### Computed band gaps across crystals that contain tellurium

This table covers 10 crystals that contain tellurium. Their band gaps come from G0W0@r2SCAN calculations run in VASP 6.6.1. All calculations use structures previously relaxed with r2SCAN+D3(BJ). Of the quantities shown, the mean atomic mass is the one set by the formula alone.

| crystal | structure | mean atomic mass (u) | band gap (eV) |
|---|---|---|---|
| Ga2TeSe | R3m | 87 | 1.448 |
| InTe | R3m | 121 | 1.140 |
| Al2TeSe | P-3m1 | 65 | 1.919 |
| In2TeSe | Cm | 109 | 1.234 |
| Sn4TeS7 | P3m1 | 69 | 1.662 |
| In2TeSe | R3m | 109 | 0.931 |
| In2TeSe | P-3m1 | 109 | 1.042 |
| GeBiTe3 | P-31m | 133 | 0.842 |
| Ga2TeSe | P-3m1 | 87 | 1.585 |
| AlIn7Te8 | Cm | 116 | 1.190 |

- Where the mean atomic mass is higher, the band gap is usually smaller.
- The tendency fails for InTe and In2TeSe (R3m). Although InTe has the higher mean atomic mass, 121 u against 109 u, its band gap of 1.140 eV is larger than the 0.931 eV of In2TeSe (R3m).
- At 1.919 eV, the band gap of Al2TeSe is the largest in the set, and at 0.842 eV, that of GeBiTe3 is the smallest.